This file holds minimum direct gap and effective electron mass for 9 crystals of four elements. The values come from r2SCAN calculations run in VASP.

```
crystal,structure,minimum direct gap (eV),electron mass (mₑ)
ZnCd3Te3Se,R3m,0.85,0.1
Zn2Cd4Te5Se,Pmm2,1.14,0.1
Zn5TeSeS3,Imm2,1.68,0.2
Sc2AlInN4,P-4m2,2.18,0.3
Zn2InPN4,I-4,2.31,0.3
Th2BrN2Cl,P2_1/m,3.16,0.7
La2MgGeO6,P4/mmm,3.55,0.5
Zn2PHO5,P-1,4.09,0.4
LaLuAl2O6,I-42m,4.35,0.7
```

The largest minimum direct gap belongs to LaLuAl2O6 (4.35 eV). The smallest minimum direct gap belongs to ZnCd3Te3Se (0.85 eV). The table shows a trend. Where the minimum direct gap is larger, the effective electron mass is mostly larger. Compare Zn2PHO5 and Th2BrN2Cl. Zn2PHO5 has the larger minimum direct gap, 4.09 eV against 3.16 eV. But its effective electron mass is smaller, 0.4 mₑ against 0.7 mₑ. The 3 crystals that contain oxygen have a mean minimum direct gap of 4.00 eV. The others have a mean of 1.89 eV.